Density of states near the Fermi level and substitution energy of phosphorus-doped crystals

We used VASP with PBEsol to calculate the density of states near the Fermi level and substitution energy of 8 phosphorus-doped crystals. The table shows the values.

```
crystal	crystal structure	defect	DOS within 0.4 eV of the Fermi level (states/eV per atom)	substitution energy (eV)
Ti2N	I4_1/amd	P-doped, cell of 30 atoms	0.5	3.793
GaTe	rock salt	P-doped, cell of 32 atoms	0.4	0.541
PtTe2	CdI2 type	P-doped, cell of 27 atoms	0.4	0.471
NbMoCN	P3m1	P-doped, cell of 36 atoms	0.3	0.279
TiTaC2	R-3m	P-doped, cell of 28 atoms	0.3	1.401
CdSnSb2	R3m	P-doped, cell of 28 atoms	0.3	0.312
Si3Ge2C	P3m1	P-doped, +2.25% biaxial strain in the (0001) plane, cell of 24 atoms	0.1	-2.727
Si4Ge3C	P-43m	P-doped, cell of 32 atoms	0.1	-0.378
```

The density of states near the Fermi level tends to be higher in crystals whose substitution energy is higher. P-doped TiTaC2 and P-doped PtTe2 go against this tendency. The substitution energy of P-doped TiTaC2 is higher (1.401 eV against 0.471 eV), yet its density of states near the Fermi level is lower (0.3 states/eV per atom against 0.4 states/eV per atom). The substitution energy ranges from -2.727 eV for P-doped Si3Ge2C to 3.793 eV for P-doped Ti2N. For the 4 crystals that contain carbon, the mean substitution energy is -0.356 eV, against 1.279 eV for the rest.